### Calculated bulk modulus, Young's modulus and mean nearest-neighbour distance of crystals of space group C2 that contain bismuth

With SevenNet-0 in SevenNet, the bulk modulus, Young's modulus and mean nearest-neighbour distance were calculated for 8 crystals of space group C2 that contain bismuth. The table collects the results.

| crystal | bulk modulus (GPa) | Young's modulus (GPa) | mean nearest-neighbour distance (Å) |
|---|---|---|---|
| AlB2BiO6 | 26.25 | 38.8 | 1.49 |
| Mg10GaBi | 37.40 | 20.2 | 3.10 |
| Mg10GeBi | 38.24 | 19.8 | 3.09 |
| Mg10AlBi | 39.12 | 22.0 | 3.10 |
| In6BiSbAs2P2 | 40.97 | 36.2 | 2.68 |
| Al3BiO6 | 68.90 | 85.7 | 1.79 |
| LiScBi2O7 | 73.88 | 76.0 | 2.05 |
| Al2BBiO6 | 82.48 | 97.4 | 1.64 |

On the whole, Young's modulus and mean nearest-neighbour distance move in opposite directions: where the Young's modulus is higher, the mean nearest-neighbour distance tends to be smaller. Not every pair follows this. Al3BiO6 has a higher Young's modulus than AlB2BiO6, 85.7 GPa against 38.8 GPa, yet its mean nearest-neighbour distance is larger: 1.79 Å against 1.49 Å.